### Computed effective hole mass and band gap for crystals of three elements

Below are 10 crystals of three elements with their effective hole mass and band gap. We computed them with GLLB-SC, using GPAW. Geometries were taken from an earlier relaxation with PBE.

| crystal | structure | hole mass (mₑ) | band gap (eV) |
|---|---|---|---|
| Si21Ge2Sn | Cmm2 | 0.3 | 0.55 |
| GaBP2 | P3m1 | 0.3 | 0.79 |
| AlGa2As3 | Imm2 | 0.2 | 1.39 |
| Ga2CS | R3m | 0.3 | 1.78 |
| Ga2CdSe4 | I-4 | 0.4 | 2.38 |
| NbNO | I4_1md | 0.7 | 2.66 |
| AlBiO3 | R32 | 1.1 | 2.68 |
| Hf3Si3N8 | R-3m | 0.7 | 3.10 |
| HfTi3O8 | C2/m | 3.2 | 3.90 |
| Si3GeO8 | P2/m | 1.5 | 5.95 |

The band gap and the effective hole mass mostly go together: a larger band gap usually means a larger effective hole mass. AlGa2As3 is an exception. Its band gap is larger than that of Si21Ge2Sn (1.39 eV against 0.55 eV), but its effective hole mass is smaller (0.2 mₑ against 0.3 mₑ). In effective hole mass, AlGa2As3 sits at the bottom with 0.2 mₑ. HfTi3O8 sits at the top with 3.2 mₑ. For the 4 crystals that contain oxygen, the effective hole mass averages 1.6 mₑ. The remaining crystals average 0.4 mₑ.